This table gathers 13 silicon vacancies and gives the defect formation energy and density of states near the Fermi level of each, as r2SCAN predicts them in VASP.

| crystal | crystal structure | defect | defect formation energy (eV) | DOS within 0.4 eV of the Fermi level (states/eV per atom) |
|---|---|---|---|---|
| TiReSi | P-62m | Si vacancy (6-fold site), cell of 26 atoms | 4.6 | 0.52 |
| Si5C3 | Cm | Si vacancy (next to 4 C), cell of 31 atoms | 4.4 | 0.09 |
| TiMoSi2C4 | P3m1 | Si vacancy (site 2 of 2), cell of 31 atoms | 4.0 | 0.24 |
| TiCoSi | P-62m | Si vacancy (next to 3 Co and 6 Ti), cell of 26 atoms | 3.5 | 0.60 |
| CoNiPt2Si4 | Pm | Si vacancy (site 2 of 4), cell of 31 atoms | 2.4 | 0.30 |
| VSi2 | P6_422 | Si vacancy, cell of 26 atoms | 2.3 | 0.45 |
| SiGeSn2 | P3m1 | Si vacancy (next to 1 Ge and 3 Sn), cell of 31 atoms | 1.4 | 0.19 |
| Hf4Ti3IrSi8 | Pm | Si vacancy (site 6 of 8), cell of 31 atoms | 1.3 | 0.41 |
| HfTi3Si8 | Amm2 | Si vacancy (next to 2 Hf, 4 Si and 2 Ti), cell of 35 atoms | 1.3 | 0.28 |
| Ba2SrSi6 | P-1 | Si vacancy (site 1 of 3), cell of 35 atoms | 1.1 | 0.29 |
| BaSi2 | CdI2 type | Si vacancy, cell of 53 atoms | 1.0 | 0.32 |
| Si4Sn3 | R3m | Si vacancy (site 8 of 8), cell of 41 atoms | −0.5 | 0.17 |
| ThSi2 | I4_1/amd | Si vacancy, cell of 29 atoms | −0.8 | 0.62 |

In these crystals, the defect formation energy does not follow the density of states near the Fermi level in any clear way. The highest density of states near the Fermi level belongs to the Si vacancy in ThSi2 (0.62 states/eV per atom) and the lowest to the Si vacancy in Si5C3 (0.09 states/eV per atom). The defects carry no charge. Their energies treat atoms as exchanged with the pure elements.